Computed band gaps, crystals that contain sulfur

Calculated band gaps for 12 crystals that contain sulfur are tabulated here. Method: DD-r2SCANH, program: VASP. The crystal structures had been relaxed with HSE06+D3 before these calculations. Unlike the other columns, the mean atomic mass needs no calculation: the formula fixes it.

| crystal | band gap (eV) | mean atomic mass (u) |
|---|---|---|
| CSO (R3m) | 8.65 | 20.0 |
| CS2 (Pnma) | 5.80 | 25.4 |
| CS2 (rutile) | 5.78 | 25.4 |
| CS2 (Cmce) | 5.78 | 25.4 |
| CS2 (P4_2/mnm) | 5.78 | 25.4 |
| H5C5SN3 (P-1) | 4.49 | 9.9 |
| Mg2Al2Te2S3 (P-3m1) | 3.50 | 50.4 |
| HgS (P3_221) | 2.72 | 116.3 |
| Ga8Se5S3 (P3m1) | 2.36 | 65.6 |
| Mg2In2Te2S3 (P-3m1) | 2.29 | 70.0 |
| WS2 (P6_3/mmc) | 1.66 | 82.7 |
| Bi2S2O (P4/nmm) | 1.31 | 99.6 |

- The band gap spans 1.31 eV (Bi2S2O) to 8.65 eV (CSO).
- Where the band gap is larger, the mean atomic mass is lower in most cases.
- Not every pair follows this. For CS2 (Pnma) the band gap is 5.80 eV, for H5C5SN3 it is 4.49 eV, yet the mean atomic mass of CS2 (Pnma), at 25.4 u, is higher than the 9.9 u of H5C5SN3.
- Crystals that contain carbon, 6 in all, show a mean band gap of 6.05 eV. For the others the mean is 2.31 eV.